We calculated the minimum direct gaps of 13 crystals that contain aluminium. The method was LDA, and the program was Quantum ESPRESSO 7.5. The results fill the table below. The crystal structures were relaxed beforehand with a different method, r2SCAN. The mean atomic mass is bookkeeping. It follows from the formula of each crystal.

| crystal | minimum direct gap (eV) | mean atomic mass (u) |
|---|---|---|
| Al2SiO5 (Cmcm) | 5.698 | 20.3 |
| Al2SiO5 (Pnma) | 5.258 | 20.3 |
| YAlO3 (Imma) | 4.272 | 32.8 |
| Al3InO6 (C2/m) | 3.373 | 29.2 |
| Al3InN4 (Cm) | 2.248 | 31.5 |
| Sc3AlInN5 (Cm) | 1.487 | 34.7 |
| AlSiP3 (Pnma) | 1.190 | 29.6 |
| AlGa4In3N8 (Pm) | 0.769 | 47.6 |
| GaAlAs2 (R3m) | 0.682 | 61.6 |
| YAl4N5 (I4/mmm) | 0.581 | 26.7 |
| Al2GaSb3 (I-4m2) | 0.555 | 81.5 |
| Al5B2As7 (R3m) | 0.406 | 48.6 |
| Y3Sc2AlN6 (P2/m) | 0.172 | 39.0 |

At the top for minimum direct gap stands Al2SiO5 (Cmcm), with 5.698 eV. At the bottom stands Y3Sc2AlN6, with 0.172 eV. The minimum direct gap and the mean atomic mass tend to move in opposite directions. Where the minimum direct gap is larger, the mean atomic mass is usually lower. The tendency does not hold for YAlO3 and YAl4N5. With 4.272 eV against 0.581 eV, YAlO3 has the larger minimum direct gap, but with 32.8 u against 26.7 u, its mean atomic mass is higher. On average, the minimum direct gap is 4.650 eV for the 4 crystals that contain oxygen, and 0.899 eV for the others.